## The formation energy, effective electron mass, volume per atom and effective hole mass of crystals that contain carbon compared

Consider the 8 crystals that contain carbon in the table below, whose formation energy, effective electron mass, volume per atom and effective hole mass have been obtained from rVV10 calculations run in the unnamed plane-wave code.

```
crystal     structure  formation energy (eV/atom)  electron mass (mₑ)  volume per atom (Å³)  hole mass (mₑ)
H16C11S2          P-1                     -0.1312               2.611                   8.8             1.9
Se2C             Pa-3                      0.6710               1.663                  28.9             1.1
TeH8C13          P2/c                      0.0046               5.182                  11.3             2.3
Te2C           rutile                      1.1041               0.569                  35.1             0.4
C4S3Cl4           P-1                     -0.0573               1.839                  20.3             3.4
CO2              Pnma                     -1.4358               0.753                  14.0             3.7
Si3GeSn2C6      P-62m                      0.8388               0.422                  17.1             0.6
H27C17S           P-1                     -0.1875               4.123                   8.0             3.2
```

Broadly speaking, the crystals with a larger volume per atom are also those with a higher formation energy, though the link is a tendency rather than a rule. One exception is CO2 compared with H16C11S2. Its volume per atom of 14.0 Å³ exceeds the 8.8 Å³ of H16C11S2, while its formation energy of -1.4358 eV/atom is lower than the -0.1312 eV/atom of H16C11S2. The volume per atom is largest for Te2C, at 35.1 Å³, and smallest for H27C17S, at 8.0 Å³. Taking the 3 crystals that contain hydrogen as one group, we find a mean volume per atom of 9.4 Å³, and for all other crystals 23.1 Å³.